For 16 crystals that contain niobium, the shear modulus, bulk modulus, volume per atom and transverse speed of sound were calculated with PET-MAD-S 1.6 using UPET, and the results are collected in the table below.

| crystal | structure | shear modulus (GPa) | bulk modulus (GPa) | volume per atom (Å³) | transverse speed of sound (km/s) |
|---|---|---|---|---|---|
| Ta2NbW2C5 | R-3m | 143 | 279.48 | 10.84 | 3.250 |
| TaNbBi2 | Imm2 | 65 | 122.11 | 22.93 | 2.272 |
| Nb4CN3 | Cmmm | 118 | 260.67 | 10.99 | 3.829 |
| TiNbB | P3m1 | 60 | 141.71 | 14.35 | 3.217 |
| Ta2NbN3 | P-6 | 168 | 270.96 | 11.50 | 3.747 |
| TiNbAl5Cu | P4/mmm | 86 | 115.00 | 15.33 | 4.336 |
| TaNbN | P4/nmm | 118 | 244.06 | 13.03 | 3.104 |
| Ti2NbAl9 | C2/m | 91 | 105.70 | 15.67 | 4.889 |
| TaNb2CN2 | P3m1 | 185 | 262.68 | 11.11 | 4.273 |
| TiNbGeC | R3m | 77 | 144.52 | 13.87 | 3.385 |
| NbV2CN2 | Amm2 | 137 | 244.78 | 10.02 | 4.602 |
| NbMo3 | Cmmm | 84 | 164.66 | 16.28 | 2.936 |
| Ti2NbMoN4 | Cmmm | 109 | 270.90 | 9.96 | 3.916 |
| ZrTi2NbSi8 | Amm2 | 92 | 131.91 | 14.91 | 4.428 |
| NbW2SiGe5 | Cm | 139 | 162.30 | 15.14 | 3.662 |
| NbV2C3 | Immm | 144 | 248.66 | 9.84 | 4.717 |

There is a general tendency for the bulk modulus to fall as the volume per atom rises: a larger volume per atom mostly goes with a lower bulk modulus. The trend does not hold everywhere. Compare Ta2NbN3 and NbV2CN2, with a volume per atom of 11.50 Å³ and 10.02 Å³ respectively. Although Ta2NbN3 has the larger volume per atom, its bulk modulus of 270.96 GPa is higher than the 244.78 GPa found for NbV2CN2. The same is true of NbMo3 and ZrTi2NbSi8. With a volume per atom of 16.28 Å³, NbMo3 sits above ZrTi2NbSi8 at 14.91 Å³, yet the bulk modulus of NbMo3 (164.66 GPa) is higher than that of ZrTi2NbSi8 (131.91 GPa).